Mean nearest-neighbour distance and lattice parameter c of crystals of the WC type

Here we compare mean nearest-neighbour distance and lattice parameter c for 12 crystals of the WC type. The values come from calculations with EAM, run in LAMMPS 22 Jul 2025. The formula fixes the mean atomic mass. It is not an output of the calculations.

| crystal | mean nearest-neighbour distance (Å) | mean atomic mass (u) | c (Å) |
|---|---|---|---|
| AlCu | 2.59 | 45.26 | 4.148 |
| TiNi | 2.68 | 53.28 | 4.284 |
| CoCu | 2.52 | 61.24 | 4.177 |
| NiAg | 2.73 | 83.28 | 4.433 |
| CuAg | 2.74 | 85.71 | 4.428 |
| TaCu | 2.70 | 122.25 | 4.357 |
| TiAu | 2.93 | 122.42 | 4.788 |
| NiPt | 2.57 | 126.89 | 4.127 |
| AgPt | 2.73 | 151.48 | 4.782 |
| AuPd | 2.82 | 151.69 | 4.629 |
| AgAu | 2.85 | 152.42 | 4.792 |
| AuPt | 2.81 | 196.03 | 4.702 |

In most cases, the mean nearest-neighbour distance is larger when the lattice parameter c is larger. This is a tendency, not a law. Not every crystal fits. AgPt has a larger lattice parameter c than AuPd (4.782 Å against 4.629 Å), but a smaller mean nearest-neighbour distance (2.73 Å against 2.82 Å). TiAu has the largest mean nearest-neighbour distance in the table, at 2.93 Å. CoCu has the smallest mean nearest-neighbour distance, at 2.52 Å.